**Calculated band gap, formation energy and mean nearest-neighbour distance of crystals that contain hydrogen**

This table gives calculated band gap, formation energy and mean nearest-neighbour distance for 14 crystals that contain hydrogen. The calculations used r2SCAN and were run in the unnamed plane-wave code.

| crystal | structure | band gap (eV) | formation energy (eV/atom) | mean nearest-neighbour distance (Å) |
|---|---|---|---|---|
| Zn2NiH4 | Cmmm | 0.00 | 0.1515 | 1.6720 |
| NaH2ClO | Cmcm | 5.75 | -1.4558 | 1.4953 |
| MgPb2H6 | I4/mmm | 0.00 | 0.2921 | 2.1165 |
| HfPbH6 | R-3m | 0.00 | 0.1024 | 2.0252 |
| RbPH2O4 | I-42d | 6.20 | -1.9509 | 1.4622 |
| La2YH6F3 | R-3m | 2.62 | -1.8170 | 2.2607 |
| HfSnH4 | R-3m | 0.00 | 0.0573 | 2.0675 |
| Mg2NiH4 | Cmmm | 0.00 | -0.1842 | 1.7169 |
| SrCaH4 | Pmn2_1 | 3.47 | -0.6533 | 2.3549 |
| LiH | rock salt | 3.63 | -0.4694 | 2.0031 |
| NaH3SO5 | Cc | 6.25 | -1.4512 | 1.3087 |
| LaY2H6F3 | R-3m | 2.25 | -1.8330 | 2.1759 |
| Na2H3 | R-3c | 0.00 | 0.3096 | 2.2311 |
| LaNiSnH2 | P6_3/mmc | 0.00 | -0.6346 | 1.9794 |

By formation energy, Na2H3 comes out on top with 0.3096 eV/atom and RbPH2O4 at the bottom with -1.9509 eV/atom. As a rule, a higher formation energy comes with a smaller band gap here, with some exceptions. The tendency does not hold for LiH and LaY2H6F3. With -0.4694 eV/atom, LiH has a higher formation energy than LaY2H6F3 (-1.8330 eV/atom), while its band gap, 3.63 eV, is larger than that of LaY2H6F3 (2.25 eV). The 3 crystals that contain oxygen have a mean formation energy of -1.6193 eV/atom, the rest one of -0.4253 eV/atom.